### Table of films that contain iridium with density of states near the Fermi level and work function

The density of states near the Fermi level and work function of 9 films that contain iridium are given below. Each value is a calculated result. The calculations used PBE in Quantum ESPRESSO.

```
crystal	crystal structure	film	DOS within 0.2 eV of the Fermi level (states/eV per atom)	work function (eV)
IrMoO5(010)	Amm2	5.9 Å	0.4	5.5
PdIr(10-11)	R-3m	9.5 Å	1.4	5.1
NbIr3(111)	–	9 Å, Ir at the surface	0.8	5.2
Rh3IrSi4(010)	–	9 Å, Ir at the surface	0.3	4.7
Ir2SO3(100)	–	9 Å, S at the surface	0.5	5.4
Ir2SeO3(100)	–	9 Å, Se at the surface	0.7	4.9
Pt2Ir(001)	Immm	12.5 Å	1.8	5.4
IrSi(100)	Pnma	11.1 Å	0.6	5.0
TiIrO4(100)	I-4m2	3.9 Å	0.5	6.1
```

The work function ranges from 4.7 eV to 6.1 eV. The low end is Rh3IrSi4(010). The high end is TiIrO4(100). Knowing the density of states near the Fermi level does not help to predict the work function for these crystals. Consider the 4 crystals that contain oxygen. On average their work function is 5.5 eV. The other crystals average 5.1 eV.